## Computed lattice parameter a, refractive index and shear modulus for a set of crystals of space group P31m that contain selenium

The table below lists the lattice parameter a, refractive index and shear modulus of 8 crystals of space group P31m that contain selenium, all calculated with PBEsol in VASP.

| crystal | a (Å) | long-wavelength refractive index | shear modulus (GPa) |
|---|---|---|---|
| Zn6Se5S | 6.8362 | 2.654 | 28.71 |
| Mg3Zn3TeSe5 | 7.1760 | 2.491 | 18.13 |
| Mg3Zn2CdSe6 | 7.1857 | 2.451 | 17.57 |
| Mg3ZnCd2Se3S3 | 7.1276 | 2.361 | 17.57 |
| Mg3Zn2CdSe3S3 | 7.0331 | 2.358 | 19.29 |
| Mg6Te5Se | 7.7997 | 2.342 | 11.61 |
| Mg6TeSe5 | 7.4053 | 2.218 | 13.85 |
| Mg6SeS5 | 7.0280 | 2.056 | 17.22 |

In most rows, shear modulus and lattice parameter a pull in opposite directions: a higher shear modulus usually comes with a smaller lattice parameter a. Mg3Zn3TeSe5 and Mg6SeS5 do not fit the pattern. The shear modulus of Mg3Zn3TeSe5, 18.13 GPa, is higher than that of Mg6SeS5, 17.22 GPa, but its lattice parameter a is larger: 7.1760 Å versus 7.0280 Å. A mean lattice parameter a of 7.4603 Å for the 3 crystals that contain tellurium stands against 7.0421 Å for all the others. These results say nothing about whether each crystal can be made. Some of them have so far existed only on paper.